We calculated the ionisation energy, electron affinity and band gap of 14 films that contain gallium with r2SCAN+D3(BJ). The calculations were run in VASP. The results are in the table. The crystal structures were relaxed with PBEsol before these calculations.

| crystal | crystal structure | film | ionisation energy (eV) | electron affinity (eV) | band gap (eV) |
|---|---|---|---|---|---|
| Al3GaO6(0001) | – | 9 Å, Ga at the surface | 6.68 | 2.072 | 4.61 |
| AlGaO3(100) | – | 12 Å, Al at the surface | 7.14 | 3.281 | 3.86 |
| AlGa2InO6(100) | – | 12 Å, In at the surface | 6.86 | 3.891 | 2.97 |
| Ga3AsPN(010) | Cm | 3.7 Å | 5.82 | 3.461 | 2.36 |
| GaCuSe2(110) | I-42d | 4.0 Å | 5.72 | 3.607 | 2.12 |
| GaInS2(100) | Pmn2_1 | 7.5 Å | 6.11 | 4.403 | 1.70 |
| Ga3AsP2(110) | Cmc2_1 | 11.4 Å | 5.46 | 3.850 | 1.61 |
| GaInSb2(11-20) | P3m1 | 8.9 Å | 4.96 | 3.825 | 1.13 |
| Al2GaSb2As(100) | Imm2 | 8.5 Å | 5.17 | 4.094 | 1.08 |
| Ga3SbAs2(100) | I-4m2 | 8.2 Å | 4.86 | 3.939 | 0.92 |
| Al3GaSb4(11-20) | R3m | 10.9 Å | 4.97 | 4.271 | 0.70 |
| GaInAs2(010) | Cm | 6.2 Å | 5.15 | 4.608 | 0.54 |
| Ga3In2As5(11-20) | R3m | 6.2 Å | 5.18 | 4.646 | 0.54 |
| Al2Ga2InP5(100) | I-4m2 | 5.9 Å | 5.46 | 5.049 | 0.41 |

In the table, the ionisation energy ranges from 4.86 eV for Ga3SbAs2(100) to 7.14 eV for AlGaO3(100). So AlGaO3(100) has the highest ionisation energy and Ga3SbAs2(100) the lowest ionisation energy. The band gap and the ionisation energy tend to rise together. A crystal with a larger band gap usually has a higher ionisation energy too.

GaInSb2(11-20) does not fit the trend when compared with Al2Ga2InP5(100). It has the larger band gap of the two (1.13 eV and 0.41 eV). However, its ionisation energy is lower (4.96 eV and 5.46 eV). Of the crystals in the table, 3 contain oxygen. On average, their ionisation energy is 6.89 eV. For the remaining ones it is 5.35 eV.